The following table presents the surface energy and electron affinity of 19 films with (11-20) faces that contain oxygen, as calculated with PBEsol using VASP 6.6.1.

```
crystal           crystal structure    film  surface energy (J/m²)  electron affinity (eV)
ScZnGaO4(11-20)                 R3m   4.9 Å                   1.29                     3.3
YCoO3(11-20)                   R-3c  10.7 Å                   1.33                     5.1
LaLuO3(11-20)                  P3m1   7.5 Å                   1.12                     1.4
TiO2(11-20)                  P6_222   9.5 Å                   0.65                     4.3
CdAs2O6(11-20)                P-31m   4.9 Å                   0.84                     5.4
ZrZnO3(11-20)                   R3c   5.3 Å                   1.28                     3.7
ZnCdO2(11-20)                   R3m  10.1 Å                   0.72                     5.1
HfZnO3(11-20)                   R3c  10.6 Å                   1.46                     3.9
CsClO3(11-20)                   R3m  12.7 Å                   0.14                     1.2
YZnPO(11-20)                   R-3m   9.6 Å                   1.06                     3.0
MgSnO3(11-20)                   R-3   5.3 Å                   1.41                     4.8
SrZrO2(11-20)                   R3m   5.4 Å                   0.52                     2.7
ScZnAlO4(11-20)                 R3m   4.8 Å                   1.39                     2.9
LiNbO2(11-20)              P6_3/mmc   5.8 Å                   2.39                     2.8
MgZnO2(11-20)                  R-3m   6.0 Å                   1.85                     3.8
AlInCO(11-20)                  P3m1   8.7 Å                   0.34                     4.7
GaAgO2(11-20)                  R-3m   4.5 Å                   1.11                     4.4
AlBiO3(11-20)                   R3c   8.0 Å                   1.31                     3.6
AlGaIn2O6(11-20)                R-3   5.3 Å                   0.93                     4.8
```

The highest surface energy in the table belongs to LiNbO2(11-20), with 2.39 J/m². The lowest surface energy is that of CsClO3(11-20), with 0.14 J/m². The electron affinity does not follow the surface energy in any recognizable way across the crystals listed. The crystals LaLuO3(11-20) and GaAgO2(11-20) are almost equal in surface energy (1.12 J/m² and 1.11 J/m²) but distinctly different in electron affinity (1.4 eV and 4.4 eV).